## Computed work function and mean nearest-neighbour distance of selected films with (100) faces

This table gives the work function and mean nearest-neighbour distance of 13 films with (100) faces, as obtained from LDA calculations carried out in CP2K.

| crystal | crystal structure | film | work function (eV) | mean nearest-neighbour distance (Å) |
|---|---|---|---|---|
| LaCoSi(100) | – | 8 Å, Si at the surface | 3.280 | 2.43 |
| CaMgAg6(100) | – | 8 Å, Ca at the surface | 3.698 | 2.82 |
| TiSi2(100) | Fddd | 4.8 Å | 4.062 | 2.42 |
| CaCo2P2(100) | I4/mmm | 3.8 Å | 4.155 | 2.25 |
| MgAg3(100) | – | 8 Å, Mg at the surface | 4.373 | 2.82 |
| In5Bi3Sb2(100) | – | 12 Å, Sb at the surface | 4.480 | 2.97 |
| ZrGe(100) | NiAs type | 3.8 Å | 4.585 | 2.62 |
| InSb(100) | – | 12 Å, Sb at the surface | 4.634 | 3.00 |
| MgCdAg6(100) | – | 8 Å, Cd at the surface | 4.643 | 2.83 |
| In2SbP(100) | – | 12 Å, P at the surface | 4.727 | 2.80 |
| Ag3Sn(100) | Pmmn | 7.2 Å | 4.834 | 2.89 |
| CoNiSi4(100) | P4/nmm | 5.6 Å | 5.081 | 2.27 |
| CoNi2Si6(100) | Immm | 7.6 Å | 5.102 | 2.28 |

At the two ends of the range in work function are CoNi2Si6(100), with 5.102 eV, and LaCoSi(100), with 3.280 eV. The work function does not follow the mean nearest-neighbour distance in any obvious way here. CaCo2P2(100) and CoNi2Si6(100) have nearly the same mean nearest-neighbour distance (2.25 Å and 2.28 Å), but their work function differs clearly: 4.155 eV for CaCo2P2(100) and 5.102 eV for CoNi2Si6(100).